### Crystals of space group P4/mmm: minimum optical phonon frequency, maximum zone-centre phonon frequency without LO shift and Fermi velocity

For each of 19 crystals of space group P4/mmm, the table shows the minimum optical phonon frequency, maximum zone-centre phonon frequency without LO shift and Fermi velocity. These figures were computed with PBE, using GPAW.

\begin{tabular}{lrrr}
\hline
crystal & min. optical phonon at Γ (cm⁻¹) & max. phonon at Γ, no LO shift (cm⁻¹) & mean Fermi velocity (×10⁵ m/s) \\
\hline
Au2BrCl & -119.31 & 180.2 & 2.333 \\
AlGaCo2 & 184.02 & 355.3 & 2.517 \\
CaCoO2 & 185.21 & 600.4 & 2.807 \\
Ga2Fe & 84.89 & 246.7 & 3.045 \\
TaCo2Ru & 136.05 & 229.9 & 3.135 \\
ScTa & 37.68 & 136.7 & 3.147 \\
CuRu & 150.68 & 240.2 & 3.591 \\
FeAg & 141.71 & 212.6 & 3.761 \\
NbAlCo2 & 161.48 & 337.8 & 3.804 \\
TaCo2Ag & 96.59 & 252.7 & 3.881 \\
BaHfZn2 & 62.99 & 149.0 & 4.018 \\
ZrAl & 231.46 & 276.8 & 4.847 \\
FePt & 156.85 & 228.7 & 4.995 \\
NaScPd2 & 84.33 & 228.9 & 5.527 \\
In3Ni & -29.61 & 144.3 & 7.301 \\
ZrTaC2 & 190.57 & 616.1 & 7.385 \\
TaW2Mo & 144.48 & 225.9 & 7.645 \\
AlPbAsSe & -104.16 & 174.9 & 9.852 \\
AlGa & 124.73 & 235.2 & 14.653 \\
\hline
\end{tabular}

The Fermi velocity is highest for AlGa, at 14.653 ×10⁵ m/s, and lowest for Au2BrCl, at 2.333 ×10⁵ m/s. Between the Fermi velocity and the maximum zone-centre phonon frequency without LO shift, this table shows no clear connection.

A negative frequency in this table stands for an imaginary one. It means the structure is not stable in this form.